Density and volume per atom in a set of crystals of space group Pm

We used LAMMPS 22 Jul 2025 with Stillinger-Weber to calculate the density and volume per atom of 12 crystals of space group Pm. The table shows what came out. The mean atomic mass column is simply worked out from each formula.

```
crystal         density (g/cm³)  volume per atom (Å³)  mean atomic mass (u)
Zn2Hg4Te3Se3              7.441                  28.9                129.40
ZnCd2HgTe4                6.410                  32.4                125.15
Cd2Hg2TeSe2S              6.853                  28.6                117.95
Cd4Te3S                   5.698                  31.5                108.06
Cd3HgSe4                  6.375                  27.8                106.71
Zn7HgTe8                  6.009                  29.0                104.94
ZnCd2HgSe4                6.322                  26.5                100.83
Cd8Se7S                   5.640                  27.3                 92.76
ZnCd2HgS4                 5.447                  23.6                 77.38
Zn8Cd2Te3Se4S3            5.223                  24.5                 77.14
Zn2CdHgS4                 5.338                  22.2                 71.50
Zn8SeS7                   4.234                  20.3                 51.65
```

Most of the time, the crystals whose volume per atom is larger are also the ones whose mean atomic mass is higher. One case that goes against this is Cd4Te3S compared with Zn2Hg4Te3Se3. With a volume per atom of 31.5 Å³ against 28.9 Å³, Cd4Te3S has the larger volume per atom, but its mean atomic mass of 108.06 u is lower than the 129.40 u of Zn2Hg4Te3Se3. We split the table into the 6 crystals that contain tellurium and the others. The mean volume per atom is 29.1 Å³ for the first group and 24.6 Å³ for the second. The volume per atom rises steadily along ZnCd2HgS4 23.6 Å³, ZnCd2HgSe4 26.5 Å³, ZnCd2HgTe4 32.4 Å³, where one element moves down its group of the periodic table.